# Films that contain oxygen: calculated ionisation energy, band gap and mean nearest-neighbour distance

For 16 films that contain oxygen, the ionisation energy, band gap and mean nearest-neighbour distance were obtained from PBEsol calculations in VASP and are collected in the following table.

```
crystal	crystal structure	film	ionisation energy (eV)	band gap (eV)	mean nearest-neighbour distance (Å)
Bi2TeO2(101)	I4/mmm	3.8 Å	4.62	0.95	2.3097
Mg3ZnO4(110)	P4/mmm	6.3 Å	4.80	2.33	2.0967
ZrTiPb2O6(010)	Amm2	16.0 Å	5.49	2.37	2.0335
In2O3(0001)	R-3c	4.8 Å	5.65	1.21	2.0324
LaTaO4(001)	C2/m	14.2 Å	6.18	3.47	2.0044
HfO2(001)	P2_1/c	5.2 Å	7.18	4.29	1.9705
NaNbO3(10-11)	R-3	17.7 Å	6.54	3.85	1.9703
HfTiO4(100)	C2/m	15.0 Å	6.06	1.95	1.9621
ZnCdO2(11-20)	R3m	5.0 Å	5.70	1.07	1.9467
MgTa2O6(100)	P4_2/mnm	7.1 Å	8.00	3.10	1.9165
MgCu2O3(100)	Pmmn	4.0 Å	5.29	0.22	1.8588
LaVO4(110)	I4_1/amd	10.5 Å	7.20	2.90	1.8289
Ti2N2O(010)	Cmc2_1	6.0 Å	4.82	2.16	1.7972
LuVO4(110)	I4_1/amd	7.4 Å	7.64	2.62	1.7915
Li2GeO3(110)	Cmc2_1	9.5 Å	6.01	3.49	1.7831
TaBO4(110)	I4_1/amd	8.8 Å	8.01	3.34	1.5729
```

In most cases, the ionisation energy is higher where the band gap is larger. This tendency does not hold for Li2GeO3(110) and LuVO4(110). Although Li2GeO3(110) has the larger band gap of the two (3.49 eV against 2.62 eV), its ionisation energy, 6.01 eV, is lower than that of LuVO4(110), 7.64 eV. Averaged over the 3 crystals that contain tantalum, the band gap is 3.30 eV. For the rest of the table, the average is 2.26 eV.